## Calculated band gaps of crystals of space group Cmmm that contain oxygen

We used FLEUR with LDA to calculate the band gaps of 9 crystals of space group Cmmm that contain oxygen. The table shows the values. All structures were first relaxed with PBE. Mean atomic masses are taken from the formulas, not from the calculations.

```
crystal,mean atomic mass (u),band gap (eV)
Si3GeO8,23.7,3.49
NaLiTa2O6,48.8,2.23
Ta2O5,63.1,2.06
ZrTiO4,33.8,2.00
Mg3GeO4,26.2,1.76
ZrSiO4,30.6,1.28
MoSiO4,31.3,0.00
MoGeO4,38.8,0.00
MoSnO4,46.4,0.00
```

The band gap shows no clear trend with the mean atomic mass.